Effective hole mass and band gap for crystals of four elements

The values in the table are not measured but calculated: effective hole mass and band gap for 20 crystals of four elements, obtained with LDA in CP2K 2026.2. The crystal structures used here had been relaxed beforehand with PBEsol.

```json
[
  {"crystal": "Cd2Si2Sb3P (C2)", "hole mass (mₑ)": 0.087, "band gap (eV)": 0.41},
  {"crystal": "Mg3Hg3SeS5 (P31m)", "hole mass (mₑ)": 0.197, "band gap (eV)": 0.47},
  {"crystal": "CaMgCdSb2 (P3m1)", "hole mass (mₑ)": 0.163, "band gap (eV)": 0.54},
  {"crystal": "Y2GaBN4 (P3m1)", "hole mass (mₑ)": 1.259, "band gap (eV)": 0.69},
  {"crystal": "YSc4InN6 (C2/m)", "hole mass (mₑ)": 0.469, "band gap (eV)": 0.69},
  {"crystal": "Al2InB2N5 (R3m)", "hole mass (mₑ)": 0.693, "band gap (eV)": 1.02},
  {"crystal": "Al5In2AsP6 (Cm)", "hole mass (mₑ)": 0.421, "band gap (eV)": 1.42},
  {"crystal": "Zn4SiGeO8 (P3m1)", "hole mass (mₑ)": 1.286, "band gap (eV)": 1.83},
  {"crystal": "ZnGa4CdO8 (F-43m)", "hole mass (mₑ)": 1.891, "band gap (eV)": 1.94},
  {"crystal": "Sc2Al3B3N8 (Pm)", "hole mass (mₑ)": 1.358, "band gap (eV)": 1.96},
  {"crystal": "Na5AlSe2S2 (P2_1)", "hole mass (mₑ)": 1.546, "band gap (eV)": 2.13},
  {"crystal": "NaSc2AgO4 (C2/m)", "hole mass (mₑ)": 1.856, "band gap (eV)": 2.27},
  {"crystal": "ScGaBi2O6 (R-3)", "hole mass (mₑ)": 1.557, "band gap (eV)": 2.43},
  {"crystal": "ZrTiZn2O6 (R3)", "hole mass (mₑ)": 1.541, "band gap (eV)": 2.63},
  {"crystal": "AlGaBi2O6 (R3)", "hole mass (mₑ)": 1.583, "band gap (eV)": 2.73},
  {"crystal": "MgScGaO4 (R3m)", "hole mass (mₑ)": 1.405, "band gap (eV)": 3.14},
  {"crystal": "Al3Ga2BN6 (Cm)", "hole mass (mₑ)": 0.698, "band gap (eV)": 3.17},
  {"crystal": "LaSc2AlO6 (R3)", "hole mass (mₑ)": 1.981, "band gap (eV)": 4.09},
  {"crystal": "CsMg2TlCl6 (P-6m2)", "hole mass (mₑ)": 1.625, "band gap (eV)": 4.23},
  {"crystal": "CaH12Cl2O6 (P321)", "hole mass (mₑ)": 1.722, "band gap (eV)": 5.38}
]
```

As a rule, the band gap and the effective hole mass rise together here, although the rule need not hold for every pair. Check Al3Ga2BN6 and ZnGa4CdO8 for yourself. Al3Ga2BN6 has the larger band gap (3.17 eV, against 1.94 eV for ZnGa4CdO8), yet its effective hole mass (0.698 mₑ) is smaller than that of ZnGa4CdO8 (1.891 mₑ). If we separate the 9 crystals that contain oxygen from the rest, the mean band gap is 2.94 eV for the first group and 1.52 eV for the second.